## Mean nearest-neighbour distance, band gap and density across crystals of space group R-3m that contain nitrogen

Take 11 crystals of space group R-3m that contain nitrogen. Their mean nearest-neighbour distance, band gap and density were worked out with r2SCAN in VASP, and that is what the table shows. The mean atomic mass is just the formula worked out, not something the calculations produce.

```
crystal    mean nearest-neighbour distance (Å)  mean atomic mass (u)  band gap (eV)  density (g/cm³)
Ca2BrN                                   2.618                 43.52           2.78            3.532
MgSn3C4N8                                1.530                 33.78           0.89            3.822
MgSiN2                                   1.981                 20.10           5.10            3.987
Sc4AlN5                                  2.202                 27.68           0.53            4.248
Y6ScAlN8                                 2.363                 44.84           0.60            5.533
Y6ScGaN8                                 2.372                 47.51           0.72            5.805
Y6ScInN8                                 2.401                 50.33           0.81            5.969
ScGaIn2N4                                2.237                 50.04           1.66            7.184
GaInN2                                   2.194                 53.14           1.04            7.995
Nb5C2N3                                  2.200                 53.06           0.00            8.023
Hf3VN4                                   2.203                 80.31           0.00           12.293
```

Of all the crystals here, the mean nearest-neighbour distance is largest for Ca2BrN (2.618 Å) and smallest for MgSn3C4N8 (1.530 Å). Sorting by mean nearest-neighbour distance leaves the mean atomic masses scattered, so for this set there is no clear link between them.